**Results for crystals of space group P4/mmm: formation energy, density and volume per atom**

This table holds calculated formation energy, density and volume per atom for 6 crystals of space group P4/mmm. The calculations used SevenNet-0 and were run in SevenNet 0.13.0. I did not calculate the mean atomic mass. It comes directly from the chemical formula.

| crystal | mean atomic mass (u) | formation energy (eV/atom) | density (g/cm³) | volume per atom (Å³) |
|---|---|---|---|---|
| KGeI2Br | 89.1 | −0.990 | 3.8 | 38.73 |
| Cs2SnPbF6 | 70.6 | −2.482 | 5.1 | 22.86 |
| La2AsN | 91.7 | −1.156 | 6.2 | 24.46 |
| Mn6AlGaC2 | 45.0 | −0.200 | 6.7 | 11.09 |
| TiZnBi2O6 | 62.7 | −1.606 | 8.4 | 12.35 |
| Fe5Ni4Pt | 70.9 | −0.031 | 9.9 | 11.90 |

Where the volume per atom is larger, the density is mostly lower. An exception to this is La2AsN. Its volume per atom (24.46 Å³) is larger than that of Cs2SnPbF6 (22.86 Å³), yet its density (6.2 g/cm³) is higher than the 5.1 g/cm³ of Cs2SnPbF6. La2AsN is the denser of the two even though its volume per atom is larger. Its atoms are heavier on average, 91.7 u against 70.6 u for Cs2SnPbF6, and since density is mean atomic mass over volume per atom, this is what decides it. Of the crystals in the table, KGeI2Br has the largest volume per atom, at 38.73 Å³, and Mn6AlGaC2 has the smallest volume per atom, at 11.09 Å³.